We calculated the bulk modulus, elastic constant C13, density of states near the Fermi level and Poisson's ratio of 19 crystals of two elements with r2SCAN, using the unnamed code, and collected the results in the table below.

\begin{tabular}{lrrrrr}
\hline
crystal & structure & bulk modulus (GPa) & C13 (GPa) & DOS within 0.2 eV of the Fermi level (states/eV per atom) & Poisson's ratio \\
\hline
MoN & WC type & 370.1 & 240 & 0.5 & 0.292 \\
IrRu & P4/mmm & 359.7 & 234 & 0.9 & 0.225 \\
Ni2Ir7 & P-31m & 341.0 & 182 & 1.2 & 0.270 \\
NiIr3 & P4/mmm & 333.9 & 244 & 1.0 & 0.257 \\
TaW7 & P-4m2 & 301.2 & 153 & 0.4 & 0.310 \\
W5Mo4 & P-3m1 & 298.9 & 211 & 0.5 & 0.290 \\
TaMo2 & P-3m1 & 250.4 & 202 & 0.5 & 0.323 \\
Ni2Rh7 & P-31m & 249.7 & 131 & 1.3 & 0.272 \\
AgRu3 & P4/mmm & 231.1 & 175 & 1.2 & 0.300 \\
MoSi2 & I4/mmm & 219.0 & 93 & 0.1 & 0.154 \\
AuPt & R-3m & 209.8 & 163 & 0.5 & 0.395 \\
V7Co & I4/mmm & 207.1 & 147 & 0.9 & 0.364 \\
IrPb & NiAs type & 143.7 & 124 & 0.4 & 0.339 \\
Nb3Al5 & P4/mmm & 142.6 & 96 & 0.4 & 0.292 \\
Al6Ru & R-3 & 129.2 & 69 & 0.3 & 0.253 \\
ZrAg & P4/nmm & 115.2 & 95 & 0.5 & 0.306 \\
ThPb2 & P4/nmm & 64.6 & 33 & 0.6 & 0.386 \\
SrSi2 & R-3m & 60.6 & 22 & 0.2 & 0.199 \\
LiHf2 & I4/mmm & 48.1 & 41 & 0.5 & 0.244 \\
\hline
\end{tabular}

The density of states near the Fermi level and the Poisson's ratio did not follow each other in any evident way. Among these crystals, the Poisson's ratio was highest for AuPt, with 0.395, and lowest for MoSi2, with 0.154.